Listed are 8 crystals of four elements with their Young's modulus, elastic constant C11 and elastic constant C12, as calculated with MACE-MPA-0 in MACE. The mean atomic mass follows directly from the composition and is not a result of the calculations.

```
crystal             mean atomic mass (u)  Young's modulus (GPa)  C11 (GPa)  C12 (GPa)
Co4Ni4CN (P4/mmm)                     50                 215.44        371     127.66
Al2FeRuO6 (R3)                        31                 187.78        309     155.64
Ba2TaInO6 (P4/mmm)                    67                 199.56        270      83.33
SrAl2SnO6 (P4/mmm)                    36                 137.73        218     156.97
La6LuYO12 (R-3)                       64                 116.05        184      75.07
Hg2SiGeN4 (P3m1)                      70                 134.55        179      73.55
Al2GaP2N (P3m1)                       33                 118.81        152      64.31
Li4ZnIn2Co (R3m)                      48                  74.45         98      25.38
```

Elastic constant C11 and elastic constant C12 tend to rise together, a higher elastic constant C11 mostly going with a higher elastic constant C12. Co4Ni4CN departs from this: its elastic constant C11 is higher than that of SrAl2SnO6 (371 GPa against 218 GPa), yet its elastic constant C12 is lower (127.66 GPa against 156.97 GPa). Averaged over the 3 crystals that contain aluminium, the elastic constant C12 is 125.64 GPa, compared with 77.00 GPa for the rest. Li4ZnIn2Co has the lowest elastic constant C12 (25.38 GPa), and SrAl2SnO6 the highest (156.97 GPa).